Table of change in volume per atom and distance to the site's neighbours for point defects in crystals that contain silicon

For 10 point defects in crystals that contain silicon we calculated change in volume per atom and distance to the site's neighbours with WC, using Quantum ESPRESSO 7.5, and collected the results in the table.

| crystal | crystal structure | defect | change in volume (%) | mean distance to neighbours (Å) |
|---|---|---|---|---|
| NbSi2 | P6_222 | 16.7% As | 1.8 | 2.88 |
| Si2GeC | P-4m2 | 25% Al | 1.9 | 2.05 |
| Si3Ge4Sn | Amm2 | 25% Sb, +2.4% biaxial strain in the (001) plane | 3.9 | 2.68 |
| Si2PbC3 | P3m1 | 16.7% B | 3.1 | 2.04 |
| ZrTi2PdSi4 | Pm | 25% Ge | 2.6 | 2.67 |
| SiGe | P-3m1 | 16.7% Pb | 5.6 | 2.61 |
| TiPtSi | I-4m2 | 25% Ta, −0.8% biaxial strain in the (001) plane | 1.1 | 2.56 |
| MgSiO3 | Imm2 | 25% Al | 2.6 | 1.89 |
| TiSi | Cmmm | 25% Ge, +1.2% biaxial strain in the (100) plane | 1.3 | 2.75 |
| CoSi | P2_13 | 25% Sb | 36.3 | 3.05 |

For the change in volume per atom, the two ends of the table are TiPtSi with 25% Ta at 1.1 % and CoSi with 25% Sb at 36.3 %. The changes in volume per atom do not follow the distances to the site's neighbours in any recognisable pattern.